**Films with (11-20) faces: calculated ionisation energy, band gap and electron affinity**

This table covers 16 films with (11-20) faces. The columns give ionisation energy, band gap and electron affinity, calculated with LDA using GPAW. The crystal structures were relaxed beforehand with PBE.

```
crystal            crystal structure   film  ionisation energy (eV)  band gap (eV)  electron affinity (eV)
KNaCl2(11-20)                   R-3m  4.3 Å                   6.435           4.46                   1.977
Al2O3(11-20)                     R-3  9.7 Å                   7.737           3.57                   4.171
Ca2Zn2SeS3(11-20)               P3m1  8.3 Å                   5.414           2.24                   3.175
ZnCd2Te3(11-20)                 P3m1  4.6 Å                   5.615           2.12                   3.492
ZnTe(11-20)                 wurtzite  6.5 Å                   5.714           2.07                   3.642
CdPbTeSe(11-20)                  R3m  4.4 Å                   5.355           1.94                   3.412
GaInP2(11-20)                    R3m  4.1 Å                   5.744           1.81                   3.929
ZnHg2SeS2(11-20)                P3m1  4.2 Å                   5.961           1.61                   4.352
CuCl(11-20)                 wurtzite  3.8 Å                   5.206           1.55                   3.654
GaInAsN(11-20)                  P3m1  3.7 Å                   5.235           1.38                   3.857
CuAgBr2(11-20)                  P3m1  8.3 Å                   5.396           1.10                   4.297
GaInAsP(11-20)                  P3m1  6.2 Å                   5.605           1.00                   4.609
In3SbP2(11-20)                  P3m1  6.6 Å                   5.229           0.53                   4.697
AlGaInAs3(11-20)                P3m1  6.2 Å                   5.252           0.46                   4.797
GaInSb2(11-20)                   R3m  6.8 Å                   4.721           0.18                   4.540
CaGa2Sb2(11-20)                 R-3m  8.7 Å                   4.105           0.15                   3.954
```

The electron affinity ranges from 1.977 eV for KNaCl2(11-20) to 4.797 eV for AlGaInAs3(11-20). Where the electron affinity is larger, the band gap is usually smaller. One exception involves Al2O3(11-20) and CdPbTeSe(11-20). Of the two, Al2O3(11-20) has the larger electron affinity, 4.171 eV to 3.412 eV. Its band gap, at 3.57 eV, is larger than the 1.94 eV of CdPbTeSe(11-20). GaInAsP(11-20) likewise runs against the tendency when compared with CaGa2Sb2(11-20). The electron affinity of GaInAsP(11-20) is 4.609 eV, which is larger than the 3.954 eV of CaGa2Sb2(11-20). Its band gap, however, is 1.00 eV and thus larger than 0.15 eV. For the 6 crystals that contain indium, the mean electron affinity is 4.405 eV. For the rest it is 3.613 eV.